### Change in volume per atom, distance to the site's neighbours and maximum gap near the Fermi level for point defects in crystals that contain tungsten

For 7 point defects in crystals that contain tungsten I ran r2SCAN calculations in VASP 6.6.1. The table gives the resulting change in volume per atom, distance to the site's neighbours and maximum gap near the Fermi level.

| crystal | crystal structure | defect | change in volume (%) | mean distance to neighbours (Å) | max. gap near the Fermi level (eV) |
|---|---|---|---|---|---|
| MgWO4 | P2/c | Nb-doped, cell of 24 atoms | 1.385 | 2.027 | 3.241 |
| CaWO4 | I4_1/a | Mo-doped, cell of 24 atoms | -0.142 | 1.781 | 4.038 |
| Ba2MgWO6 | Fm-3m | Sb-doped, cell of 40 atoms | 3.896 | 2.188 | 0.548 |
| WO3 | P4/nmm | Hf-doped, cell of 32 atoms | 2.168 | 2.017 | 1.491 |
| In6WO12 | R-3 | 8.33% N | 1.386 | 2.255 | 1.359 |
| Ba2ZnWO6 | Fm-3m | Ta-doped, cell of 40 atoms | 0.256 | 1.996 | 3.237 |
| Na2WO4 | spinel | Nb-doped, cell of 28 atoms | 0.928 | 1.855 | 5.149 |

The maximum gap near the Fermi level and the distance to the site's neighbours tend to move in opposite directions here. One exception: Nb-doped MgWO4 has a larger maximum gap near the Fermi level than Hf-doped WO3, 3.241 eV against 1.491 eV, but its distance to the site's neighbours is larger, 2.027 Å against 2.017 Å.